# Crystals of space group Pm-3n: calculated phonon-limited resistivity at 300 K, electron–phonon coupling constant, electron mean free path at 300 K and volume per atom

I calculated the phonon-limited resistivity at 300 K, electron–phonon coupling constant, electron mean free path at 300 K and volume per atom of 13 crystals of space group Pm-3n with PBEsol in the unnamed plane-wave code and list the results in the table below.

```json
[
  {"crystal": "AlCu3", "resistivity from phonons at 300 K (μΩ cm)": 12, "electron–phonon coupling λ": 0.35, "electron mean free path at 300 K (nm)": 10.5, "volume per atom (Å³)": 12.14},
  {"crystal": "Mo3Si", "resistivity from phonons at 300 K (μΩ cm)": 13, "electron–phonon coupling λ": 0.41, "electron mean free path at 300 K (nm)": 7.6, "volume per atom (Å³)": 14.35},
  {"crystal": "Mo3Ge", "resistivity from phonons at 300 K (μΩ cm)": 15, "electron–phonon coupling λ": 0.46, "electron mean free path at 300 K (nm)": 6.5, "volume per atom (Å³)": 14.78},
  {"crystal": "AlMo3", "resistivity from phonons at 300 K (μΩ cm)": 20, "electron–phonon coupling λ": 0.30, "electron mean free path at 300 K (nm)": 8.0, "volume per atom (Å³)": 14.89},
  {"crystal": "Ti3Cu", "resistivity from phonons at 300 K (μΩ cm)": 52, "electron–phonon coupling λ": 0.62, "electron mean free path at 300 K (nm)": 2.4, "volume per atom (Å³)": 14.95},
  {"crystal": "TiMo3", "resistivity from phonons at 300 K (μΩ cm)": 40, "electron–phonon coupling λ": 0.49, "electron mean free path at 300 K (nm)": 3.3, "volume per atom (Å³)": 15.51},
  {"crystal": "Ti3Pd", "resistivity from phonons at 300 K (μΩ cm)": 68, "electron–phonon coupling λ": 0.75, "electron mean free path at 300 K (nm)": 1.7, "volume per atom (Å³)": 15.58},
  {"crystal": "Mo", "resistivity from phonons at 300 K (μΩ cm)": 20, "electron–phonon coupling λ": 0.44, "electron mean free path at 300 K (nm)": 5.7, "volume per atom (Å³)": 15.59},
  {"crystal": "Mo3Sn", "resistivity from phonons at 300 K (μΩ cm)": 17, "electron–phonon coupling λ": 0.44, "electron mean free path at 300 K (nm)": 5.8, "volume per atom (Å³)": 16.23},
  {"crystal": "Nb3Ir", "resistivity from phonons at 300 K (μΩ cm)": 39, "electron–phonon coupling λ": 0.67, "electron mean free path at 300 K (nm)": 3.9, "volume per atom (Å³)": 16.71},
  {"crystal": "Ta3Ir", "resistivity from phonons at 300 K (μΩ cm)": 21, "electron–phonon coupling λ": 0.25, "electron mean free path at 300 K (nm)": 8.9, "volume per atom (Å³)": 16.72},
  {"crystal": "Ta3Pd", "resistivity from phonons at 300 K (μΩ cm)": 114, "electron–phonon coupling λ": 1.16, "electron mean free path at 300 K (nm)": 1.7, "volume per atom (Å³)": 16.92},
  {"crystal": "Ta", "resistivity from phonons at 300 K (μΩ cm)": 82, "electron–phonon coupling λ": 0.64, "electron mean free path at 300 K (nm)": 2.3, "volume per atom (Å³)": 18.11}
]
```

Crystals with a larger volume per atom tend to have a higher phonon-limited resistivity at 300 K as well. Compare Mo3Sn and Ti3Cu. The volume per atom of Mo3Sn is larger (16.23 Å³ against 14.95 Å³), but its phonon-limited resistivity at 300 K is lower (17 μΩ cm against 52 μΩ cm), contrary to the tendency. The volume per atom increases monotonically in the series Mo3Si 14.35 Å³, Mo3Ge 14.78 Å³, Mo3Sn 16.23 Å³.